What follows are calculated birefringence and effective electron mass for 11 crystals of three elements. I did the calculations in VASP 6.6.1 at the PBEsol level.

| crystal | birefringence, extraordinary less ordinary index | electron mass (mₑ) |
|---|---|---|
| LuAl3N4 (P3m1) | -0.0674 | 0.305 |
| Mg6Se5S (P-62m) | 0.0020 | 0.249 |
| Na8Se3O (Pm-3m) | 0.0000 | 0.240 |
| ThCs2F6 (P-62m) | 0.0268 | 0.908 |
| B12SbP (R3m) | 0.0182 | 0.343 |
| Cs4I3Cl (Im-3m) | 0.0000 | 0.299 |
| YClO (P4/nmm) | -0.0628 | 0.516 |
| Li5AgI6 (P31m) | 0.0119 | 0.333 |
| Na4H3I (Pm-3m) | 0.0000 | 0.494 |
| KLuTe2 (R-3m) | -0.5019 | 0.422 |
| BaLiF3 (cubic perovskite) | 0.0000 | 0.573 |

Of all the crystals here, ThCs2F6 has the largest effective electron mass, 0.908 mₑ, and Na8Se3O the smallest effective electron mass, 0.240 mₑ. Birefringence and effective electron mass don't seem to be connected here in any obvious way.